## Calculated volume per atom and density of crystals of two elements

Set: 14 crystals of two elements. Quantities: volume per atom and density. Source: SevenNet-l3i5 calculations in SevenNet. Mean atomic mass is a property of the formula, not an output of the calculations.

```
crystal	volume per atom (Å³)	mean atomic mass (u)	density (g/cm³)
Si4Ge (C2/m)	21.037	37	2.92
K3P (Fm-3m)	31.933	37	1.93
Nb2O5 (P2/m)	14.438	38	4.37
Ge3P4 (P31c)	22.180	49	3.66
In2O3 (P-4m2)	14.721	56	6.26
SrMg (CsCl type)	36.794	56	2.53
Ru2Si3 (P-4c2)	14.017	57	6.79
LiAg (CsCl type)	16.181	57	5.89
Mn3Ge (Cu3Au type)	12.208	59	8.07
SiGe3 (P6_3mc)	22.837	61	4.47
Ti3Sn (P6_3/mmc)	17.997	66	6.05
Pd3Ru (Cu3Au type)	14.998	105	11.63
Ag8Sn (I4/mmm)	18.712	109	9.68
ZrPt3 (Cu3Au type)	16.669	169	16.85
```

In most cases, where the mean atomic mass is higher, the density is higher. Not all pairs follow the trend. SiGe3 has a higher mean atomic mass than In2O3 (61 u vs. 56 u). Its density is lower, though: 4.47 g/cm³ vs. 6.26 g/cm³. Why SiGe3 is less dense than In2O3: its atoms take up more room. The volumes per atom are 22.837 Å³ and 14.721 Å³. This is enough to offset the heavier atoms of SiGe3. SrMg and Nb2O5 are another exception. SrMg has the higher mean atomic mass, 56 u against 38 u. Yet its density is lower, 2.53 g/cm³ against 4.37 g/cm³. Density equals mean atomic mass divided by volume per atom. SrMg has heavier atoms than Nb2O5. But they take more room, 36.794 Å³ per atom against 14.438 Å³. So SrMg is less dense.